Table of product of resistivity and mean free path, elastic constant C12 and Drude plasma energy for elemental crystals

The table below lists the product of resistivity and mean free path, elastic constant C12 and Drude plasma energy of 6 elemental crystals, which I calculated with LDA in SIESTA 5.4.2.

```json
[
  {"crystal": "Nb", "structure": "bcc", "resistivity × mean free path (×10⁻¹⁶ Ω m²)": 3.766, "C12 (GPa)": 152.5, "Drude plasma energy (eV)": 9.65},
  {"crystal": "Pd", "structure": "fcc", "resistivity × mean free path (×10⁻¹⁶ Ω m²)": 3.970, "C12 (GPa)": 213.9, "Drude plasma energy (eV)": 7.62},
  {"crystal": "Al", "structure": "fcc", "resistivity × mean free path (×10⁻¹⁶ Ω m²)": 4.949, "C12 (GPa)": 69.1, "Drude plasma energy (eV)": 12.57},
  {"crystal": "In", "structure": "I4/mmm", "resistivity × mean free path (×10⁻¹⁶ Ω m²)": 6.747, "C12 (GPa)": 44.4, "Drude plasma energy (eV)": 11.02},
  {"crystal": "Pb", "structure": "fcc", "resistivity × mean free path (×10⁻¹⁶ Ω m²)": 7.900, "C12 (GPa)": 44.9, "Drude plasma energy (eV)": 9.70},
  {"crystal": "Sb", "structure": "R-3m", "resistivity × mean free path (×10⁻¹⁶ Ω m²)": 70.223, "C12 (GPa)": 29.4, "Drude plasma energy (eV)": 2.57}
]
```

- Crystals with a larger product of resistivity and mean free path tend to have a lower elastic constant C12, though not in every case.
- I find that Pd and Nb break the tendency. Pd has the larger product of resistivity and mean free path (3.970 ×10⁻¹⁶ Ω m² to 3.766 ×10⁻¹⁶ Ω m²), while its elastic constant C12, 213.9 GPa, is higher than that of Nb, 152.5 GPa.
- Pd has the highest elastic constant C12 in the table, at 213.9 GPa, and Sb the lowest elastic constant C12, at 29.4 GPa.